**Crystals that contain oxygen: band gap on the k-point mesh, formation energy and volume per atom**

For this comparison I took 11 crystals that contain oxygen and calculated their band gap on the k-point mesh, formation energy and volume per atom with PBE+U, using VASP 6.6.1. Zero stands for any gap under 0.1 eV. Unlike the other values, the mean atomic mass comes straight from the chemical formula.

| crystal | structure | gap on the k-point mesh (eV) | formation energy (eV/atom) | mean atomic mass (u) | volume per atom (Å³) |
|---|---|---|---|---|---|
| Li5Ti6FeO16 | Pm | 2.2 | -3.047 | 23 | 10.7 |
| MnCoSb2O6 | C2/c | 0.2 | -1.621 | 45 | 13.6 |
| KV3Cr4O12 | R-3 | 0.0 | -2.233 | 30 | 10.6 |
| KMnPO4 | P-1 | 3.3 | -2.605 | 27 | 15.9 |
| Na13Ni2AgO9 | P3 | 1.0 | -1.335 | 27 | 14.5 |
| NbVO2F3 | P-1 | 0.4 | -3.075 | 33 | 12.7 |
| Na2MnFeO3 | P2_12_12_1 | 0.7 | -1.664 | 29 | 14.0 |
| HoMn4Cr3O12 | Im-3 | 0.0 | -2.193 | 37 | 10.5 |
| Sr4LaV5O15 | C2/m | 0.0 | -2.993 | 39 | 12.1 |
| Zn3CrInO6 | R3m | 0.0 | -1.882 | 42 | 12.4 |
| Sr2MnGa2O6 | Cmce | 1.2 | -2.577 | 42 | 16.2 |

Li5Ti6FeO16 and HoMn4Cr3O12 have almost the same volume per atom, 10.7 Å³ and 10.5 Å³, but clearly different band gaps on the k-point mesh: 2.2 eV and 0.0 eV. Crystals with a larger volume per atom mostly turn out to have a larger band gap on the k-point mesh as well. MnCoSb2O6 and Li5Ti6FeO16 break the pattern. With 13.6 Å³, MnCoSb2O6 has the larger volume per atom (against 10.7 Å³ for Li5Ti6FeO16), while its band gap on the k-point mesh of 0.2 eV is smaller than the 2.2 eV of Li5Ti6FeO16. Calculations like these cannot tell us whether all of these crystals can actually be made, and some of them exist only on paper.